### Calculated gap between filled and empty levels and maximum atomic spin moment of point defects in crystals that contain fluorine

Listed here are 18 point defects in crystals that contain fluorine with their gap between filled and empty levels and maximum atomic spin moment, all calculated with mBJ using VASP. All crystal structures were relaxed beforehand with r2SCAN.

```
crystal,crystal structure,defect,gap between filled and empty levels (eV),max. spin moment of an atom (μB)
YScF6,Fm-3m,"Ti-doped, cell of 32 atoms",2.759,0.919
ZnF2,Pbcn,25% Cu,3.223,0.888
KNaMg2F6,P4/mmm,8.33% O,0.000,0.861
LiHF2,R-3m,"S-doped, cell of 32 atoms",0.000,0.769
Cs2PtF6,P-3m1,25% Sr,2.335,0.717
BaClF,P4/nmm,"S-doped, cell of 24 atoms",3.766,0.600
BaIF,P4/nmm,"S-doped, cell of 24 atoms",1.464,0.535
SrClF,P4/nmm,"Te-doped, cell of 24 atoms",0.000,0.490
Cs2InAgF6,Fm-3m,16.7% O,1.166,0.444
NaHF2,R-3m,"Pb-doped, cell of 32 atoms",3.451,0.374
PbF2,Pnma,"F interstitial, cell of 25 atoms",0.866,0.348
KMgF3,cubic perovskite,"Mg vacancy, cell of 39 atoms",0.000,0.290
GaF3,R-3c,"Hg-doped, cell of 32 atoms",0.000,0.278
SrF2,fluorite,"Sr vacancy, cell of 23 atoms",0.000,0.250
Mg3CdF8,P2/m,"F vacancy (site 4 of 4), cell of 23 atoms",2.251,0.189
CaF2,fluorite,25% K,0.000,0.140
LiF,rock salt,"Li interstitial, cell of 33 atoms",5.231,0.079
AgHF2,R-3m,"F vacancy, cell of 31 atoms",2.690,0.052
```

In this table the maximum atomic spin moment and the gap between filled and empty levels show no clear relation.